Point defects in crystals that contain cadmium compared by maximum gap near the Fermi level and maximum shift of a host atom

This table summarises the maximum gap near the Fermi level and maximum shift of a host atom of 11 point defects in crystals that contain cadmium. The values are not measured but were calculated with PBE in VASP 6.6.1.

\begin{tabular}{lrrrr}
\hline
crystal & crystal structure & defect & max. gap near the Fermi level (eV) & max. shift of a host atom (Å) \\
\hline
ZnCdC2O6 & R-3 & C interstitial, cell of 41 atoms & 2.005 & 0.903 \\
CdSnO3 & C2/m & Sn vacancy, cell of 29 atoms & 0.496 & 0.656 \\
Cd4HgS5 & R3m & S vacancy (site 1 of 5), cell of 29 atoms & 0.791 & 0.595 \\
Zn3Cd3TeS5 & P3m1 & S vacancy (site 5 of 5), cell of 35 atoms & 0.372 & 0.482 \\
Ta2Cd2O7 & Fd-3m & Cd vacancy, cell of 43 atoms & 2.047 & 0.415 \\
Zn4CdO5 & Cm & O vacancy (site 4 of 5), cell of 29 atoms & 1.230 & 0.198 \\
Mg2Zn2CdO5 & R3m & Cd-on-Zn antisite (site 1 of 2), cell of 30 atoms & 0.783 & 0.184 \\
Cd2TeSe & P3m1 & Cd-on-Te antisite, +1.5\% biaxial strain in the (0001) plane, cell of 36 atoms & 0.589 & 0.153 \\
CdSnF6 & R-3 & Cu interstitial, cell of 33 atoms & 0.226 & 0.140 \\
MgCd2O3 & P-3m1 & Cd vacancy, cell of 23 atoms & 0.734 & 0.136 \\
Mg2ZnCdTe4 & P3m1 & Li interstitial, cell of 33 atoms & 0.999 & 0.105 \\
\hline
\end{tabular}

Of the crystals listed, the Cd vacancy in Ta2Cd2O7 has the largest maximum gap near the Fermi level, at 2.047 eV, and the Cu interstitial in CdSnF6 the smallest maximum gap near the Fermi level, at 0.226 eV. The maximum shift of a host atom and the maximum gap near the Fermi level show no discernible correlation here. A mean maximum gap near the Fermi level of 1.216 eV is found for the 6 crystals that contain oxygen, as against 0.595 eV for the rest of the table.